Using VASP at the LDA level, we obtained the lattice parameter c, elastic constant C44, refractive index and formation energy of 9 crystals of space group R3, as listed below.

| crystal | c (Å) | C44 (GPa) | long-wavelength refractive index | formation energy (eV/atom) |
|---|---|---|---|---|
| Li2NbBiO6 | 13.97 | 21 | 2.37 | -2.17 |
| SnPbBi2O6 | 14.67 | 29 | 2.62 | -1.58 |
| MgZnSn2O6 | 13.93 | 57 | 2.05 | -2.18 |
| MgZnGe2O6 | 13.66 | 63 | 1.98 | -2.26 |
| ScAlBi2O6 | 13.63 | 67 | 2.51 | -2.62 |
| MgZnSi2O6 | 13.54 | 73 | 1.85 | -2.88 |
| AlIn3O6 | 13.93 | 77 | 2.11 | -2.28 |
| AlGa2InO6 | 13.46 | 86 | 2.04 | -2.45 |
| LaScAlBiO6 | 13.50 | 92 | 2.38 | -3.22 |

There is a clear tendency for the elastic constant C44 to be lower in crystals whose formation energy is higher. Exceptions do occur. AlIn3O6 has a higher formation energy than ScAlBi2O6 (-2.28 eV/atom against -2.62 eV/atom), yet its elastic constant C44 is higher (77 GPa against 67 GPa). A mean elastic constant C44 of 80 GPa is found for the 4 crystals that contain aluminium, and one of 49 GPa for all others. Moving down the group in the series MgZnSi2O6 73 GPa, MgZnGe2O6 63 GPa, MgZnSn2O6 57 GPa, the elastic constant C44 falls at every step.